A table of point defects in crystals that contain silicon with their change in volume per atom and maximum gap near the Fermi level

We consider 14 point defects in crystals that contain silicon. Their change in volume per atom and maximum gap near the Fermi level, given in the table, are results of r2SCAN calculations carried out in VASP 6.6.1.

```
crystal  crystal structure                                                                 defect  change in volume (%)  max. gap near the Fermi level (eV)
Si4Ge                   Cm                                              P-doped, cell of 30 atoms                 -0.78                                0.84
ZnSiO3                 R3m                                                                8.33% N                  0.31                                1.20
Si                    C2/m                                                               3.12% Ga                  0.40                                0.53
SiGe3                 P3m1                                             Al-doped, cell of 36 atoms                  0.41                                0.27
RuSi                 P2_13                                             Ga-doped, cell of 32 atoms                  0.47                                0.23
MgSiAs2              I-42d                                             Ga-doped, cell of 32 atoms                  0.75                                1.52
TiSiC2              P6_3mc                                             Ga-doped, cell of 32 atoms                  0.88                                1.22
SiO2              P4_12_12                                              P-doped, cell of 48 atoms                  1.14                                6.11
HfSiC2                 R3m  Bi-doped, +2.25% biaxial strain in the (0001) plane, cell of 28 atoms                  1.25                                1.41
SiGe                  Imm2                                             Sn-doped, cell of 32 atoms                  1.63                                0.59
SnSiO4                P2_1                                             Bi-doped, cell of 24 atoms                  3.05                                2.04
Si5SnC6               P31m                                              P-doped, cell of 36 atoms                  3.38                                2.52
Al2SiO5               Pnma                                              Y-doped, cell of 32 atoms                  6.70                                5.58
Si3N4               P6_3/m                                                               16.7% In                  8.91                                3.75
```

The change in volume per atom is largest for Si3N4 with 16.7% In, which reaches 8.91 %, and smallest for P-doped Si4Ge, which has -0.78 %. In most cases, the crystals whose maximum gap near the Fermi level is larger are also those whose change in volume per atom is larger. One exception is P-doped Si4Ge. Its maximum gap near the Fermi level of 0.84 eV exceeds the 0.23 eV of Ga-doped RuSi, while its change in volume per atom, at -0.78 %, is smaller than that of Ga-doped RuSi, at 0.47 %. Consider, too, Ga-doped MgSiAs2 and Sn-doped SiGe. Here Ga-doped MgSiAs2 has the larger maximum gap near the Fermi level, 1.52 eV against 0.59 eV, while its change in volume per atom of 0.75 % is smaller than that of Sn-doped SiGe (1.63 %).